### Properties of crystals that contain antimony: formation energy, density and mean nearest-neighbour distance

Calculations with r2SCAN+SOC in the unnamed code supplied the formation energy, density and mean nearest-neighbour distance shown below for 16 crystals that contain antimony.

| crystal | structure | formation energy (eV/atom) | density (g/cm³) | mean nearest-neighbour distance (Å) |
|---|---|---|---|---|
| MgSiSbAs | I2_12_12_1 | −0.24 | 3.89 | 2.50 |
| Al2InSbAs2 | P3m1 | −0.39 | 4.57 | 2.55 |
| AlSb3PN3 | P3m1 | 0.18 | 4.61 | 2.16 |
| B3SbAsP | P3m1 | 0.03 | 4.98 | 2.04 |
| Sc3Sb2S | P-3m1 | −1.42 | 5.01 | 2.80 |
| Ga4BSb2As3 | R3m | −0.18 | 5.47 | 2.41 |
| Ga3BSb3N | Cm | 0.12 | 5.68 | 2.14 |
| Ga3SbN4 | P3m1 | −0.16 | 6.22 | 1.97 |
| CuSbTe2 | R-3m | 0.01 | 7.12 | 2.89 |
| TaSbS2 | P-6m2 | −0.85 | 7.29 | 2.55 |
| ThSbS | P4/nmm | −1.54 | 8.46 | 2.90 |
| ThSbTe | P4/nmm | −1.21 | 8.80 | 3.24 |
| ThSb2 | P4/nmm | −0.93 | 8.82 | 3.19 |
| LaPdBiSb | P4/nmm | −0.94 | 8.88 | 3.00 |
| ThSbSe | P4/nmm | −1.45 | 8.89 | 3.04 |
| InAgAu2Sb | P3m1 | −0.05 | 10.96 | 2.81 |

Crystals with a higher formation energy tend to have a smaller mean nearest-neighbour distance, although the relation is not strict. The tendency does not hold for CuSbTe2 and MgSiSbAs. With a formation energy of 0.01 eV/atom, CuSbTe2 exceeds MgSiSbAs (−0.24 eV/atom), while its mean nearest-neighbour distance of 2.89 Å is larger than the 2.50 Å of MgSiSbAs. Of the crystals listed, ThSbTe has the largest mean nearest-neighbour distance, at 3.24 Å, and Ga3SbN4 the smallest, at 1.97 Å. In the series ThSbS 2.90 Å, ThSbSe 3.04 Å, ThSbTe 3.24 Å, only one element changes, moving down a group, and the mean nearest-neighbour distance rises at each step.